Results for point defects in crystals that contain sulfur: maximum atomic spin moment and maximum gap near the Fermi level

The following table holds calculated values of the maximum atomic spin moment and maximum gap near the Fermi level for 14 point defects in crystals that contain sulfur. The calculations were done with HSE06 in VASP. Before these calculations, the structures were relaxed with PBE.

```
crystal     crystal structure                                                                                       defect  max. spin moment of an atom (μB)  max. gap near the Fermi level (eV)
Zn2SeS                   P3m1  Zn vacancy (next to 1 S and 3 Se), −3% biaxial strain in the (0001) plane, cell of 35 atoms                              0.29                                1.95
ScAlGaInS6                 R3                                                                   Mg-doped, cell of 40 atoms                              0.05                                1.98
Rb2MnS2                  Ibam                                                                                       25% Ba                              4.11                                1.87
CrCuS2                    R3m                                                                   Br-doped, cell of 28 atoms                              3.25                                1.13
Ca4Al6SO12              I-43m                                                                 Al vacancy, cell of 45 atoms                              0.58                                3.25
ZnCd2S3                  P3m1                                                                   Mn-doped, cell of 24 atoms                              4.48                                2.22
RbLaS2                   R-3m                  La-on-Rb antisite, −2% biaxial strain in the (0001) plane, cell of 28 atoms                              0.29                                2.63
MoS2                        –                                                            Ta-doped, sheet, cell of 36 atoms                              0.11                                1.46
GeSeS                      Cc                                                                                       25% Ga                              0.31                                1.70
HfS2                        –                                                            Cl-doped, sheet, cell of 36 atoms                              0.06                                1.83
WSeS                        –                                                            Sb-doped, sheet, cell of 36 atoms                              0.13                                1.55
MgZnSeS                  P3m1                                                                                       25% Fe                              3.56                                0.43
CdS                  wurtzite                                                                   As-doped, cell of 36 atoms                              0.28                                1.00
TlPt2S3                 P-3m1                                                                   Cd-doped, cell of 36 atoms                              0.16                                0.59
```

The maximum gap near the Fermi level ranges from 0.43 eV for MgZnSeS with 25% Fe to 3.25 eV for the Al vacancy in Ca4Al6SO12. No clear relation between the maximum atomic spin moment and the maximum gap near the Fermi level can be seen in this table.